The values in this table are distance to the site's neighbours, density of states near the Fermi level and change in volume per atom for 6 point defects in crystals that contain silicon, calculated in ABINIT 10.8.3 at the PBE level.

| crystal | crystal structure | defect | mean distance to neighbours (Å) | DOS within 0.4 eV of the Fermi level (states/eV per atom) | change in volume (%) |
|---|---|---|---|---|---|
| Si5GePb2 | Cmm2 | 25% Al | 2.491 | 0.203 | -3.7 |
| NbNiSi | half-Heusler | 25% Co | 2.438 | 0.704 | -0.6 |
| MoSiGe | Cmcm | 25% W | 2.681 | 0.192 | 0.1 |
| Si9GeC2 | P3m1 | 11.1% As | 2.412 | 0.217 | 0.2 |
| MoSi2 | I4/mmm | Sb-doped, cell of 27 atoms | 2.715 | 0.165 | 2.8 |
| CoNi2Si6 | Immm | 16.7% Ge | 2.397 | 0.230 | 3.2 |

On the whole, the density of states near the Fermi level goes down as the distance to the site's neighbours goes up: where the distance to the site's neighbours is larger, the density of states near the Fermi level is usually lower. NbNiSi with 25% Co and Si9GeC2 with 11.1% As are a case where the trend breaks. Although NbNiSi with 25% Co has the larger distance to the site's neighbours, at 2.438 Å versus 2.412 Å, its density of states near the Fermi level is higher, at 0.704 states/eV per atom versus 0.217 states/eV per atom. Looking at the density of states near the Fermi level, the range runs from 0.165 states/eV per atom for Sb-doped MoSi2 up to 0.704 states/eV per atom for NbNiSi with 25% Co.